## Maximum atomic spin moment and gap between filled and empty levels across point defects in crystals that contain fluorine

We calculated the maximum atomic spin moment and gap between filled and empty levels of 17 point defects in crystals that contain fluorine with PBEsol, using GPAW, and collect the values below.

```
crystal    crystal structure                                                                         defect  max. spin moment of an atom (μB)  gap between filled and empty levels (eV)
KCr2TlF6               Fm-3m                                                     Cd-doped, cell of 40 atoms                               3.4                                      0.00
LuYF6                   P2/m                                                     Hf-doped, cell of 32 atoms                               0.7                                      0.00
BaSr3F8                 R-3m                                                     Na-doped, cell of 36 atoms                               0.1                                      0.00
CdSnF6                   R-3  Cd-on-Sn antisite, +1.2% biaxial strain in the (0001) plane, cell of 32 atoms                               0.3                                      0.00
ZrVF6                  Fm-3m                                                     Ti-doped, cell of 32 atoms                               2.4                                      0.00
K2AlF5                P4/mmm                                                    K vacancy, cell of 31 atoms                               0.0                                      0.00
CrF3                    R-3c                                                     Zn-doped, cell of 32 atoms                               2.7                                      0.00
Mg3CdF8                 Cmmm                                     Mg vacancy (site 1 of 2), cell of 23 atoms                               0.2                                      0.00
K2PtF6                 P-3m1                                                                        16.7% O                               0.4                                      0.04
RbKAs2F12                P-1                                                     Ge-doped, cell of 32 atoms                               0.1                                      0.10
MgFeF4                  Cmmm                                                   Mg vacancy, cell of 23 atoms                               3.9                                      0.18
SrClF                 P4/nmm                                                     Se-doped, cell of 24 atoms                               0.3                                      0.24
CrF2                  P2_1/c            Sb-doped, −1.2% biaxial strain in the (100) plane, cell of 36 atoms                               3.5                                      0.32
BaIF                  P4/nmm                                                                        12.5% S                               0.4                                      0.33
MgF2                P4_2/mnm           F vacancy, −2.4% biaxial strain in the (001) plane, cell of 23 atoms                               0.0                                      0.61
BeF2                  P6_222                                                     Ga-doped, cell of 27 atoms                               0.4                                      0.62
Cs2PtF6                Fm-3m                                                    F vacancy, cell of 35 atoms                               0.6                                      0.98
```

Across the table, the gap between filled and empty levels and the maximum atomic spin moment vary without a clear connection. Crystals that contain chromium (3 in the table) reach a mean maximum atomic spin moment of 3.2 μB, compared with 0.7 μB for the rest.